### The density, minimum optical phonon frequency and band gap of crystals that contain oxygen

For 7 crystals that contain oxygen, the density, minimum optical phonon frequency and band gap were calculated with r2SCAN using the unnamed code, and the results are given in the following table.

```
crystal,structure,density (g/cm³),min. optical phonon at Γ (cm⁻¹),band gap (eV)
Hf3WO8,Immm,9.562,46.90,0.0
WSi3O8,Immm,6.303,217.29,0.2
Zn3CdO4,P3m1,6.036,43.62,0.6
MnSnO3,R-3,6.119,136.20,0.7
WSnO5,Pm,6.718,-151.74,1.0
SiSn6O8,F-43m,5.190,-88.98,1.8
Li2ScAlO4,P-3m1,2.798,-190.84,4.1
```

The table showed a tendency for the minimum optical phonon frequency to be lower in crystals where the band gap was larger. Compared with Hf3WO8, WSi3O8 had a larger band gap, 0.2 eV against 0.0 eV, and yet a higher minimum optical phonon frequency, 217.29 cm⁻¹ against 46.90 cm⁻¹, contrary to the tendency. The minimum optical phonon frequency ranged from −190.84 cm⁻¹ for Li2ScAlO4 to 217.29 cm⁻¹ for WSi3O8.

The phonon frequencies were listed in the table with imaginary modes given as negative numbers. Any such mode showed that the structure was not stable in this form.